Calculated elastic constant C11, volume per atom and shear modulus of crystals of two elements

Below are calculated values for 9 crystals of two elements. The table gives the elastic constant C11, volume per atom and shear modulus, computed with PET-OMAD-S in UPET.

| crystal | structure | C11 (GPa) | volume per atom (Å³) | shear modulus (GPa) |
|---|---|---|---|---|
| SrMg2 | P6_3/mmc | 42.11 | 30.42 | 13 |
| CaTl3 | Cu3Au type | 51.99 | 26.99 | 16 |
| SrGa2 | P6/mmm | 96.46 | 25.02 | 27 |
| Zn3In2 | R-3m | 98.53 | 19.95 | 13 |
| LuPd3 | Cu3Au type | 209.92 | 16.28 | 72 |
| NiS | R3m | 233.00 | 13.19 | 63 |
| Cr3Sn | Pm-3n | 371.96 | 13.22 | 100 |
| CrSi2 | P6_222 | 402.47 | 11.60 | 142 |
| HfN | WC type | 447.45 | 11.68 | 136 |

The shear modulus and the elastic constant C11 tend to rise together. A higher shear modulus usually comes with a higher elastic constant C11. Compare CaTl3 with Zn3In2. The shear modulus is 16 GPa for CaTl3 and 13 GPa for Zn3In2. The elastic constant C11 is 51.99 GPa for CaTl3 and 98.53 GPa for Zn3In2, so it is lower for the crystal with the higher shear modulus.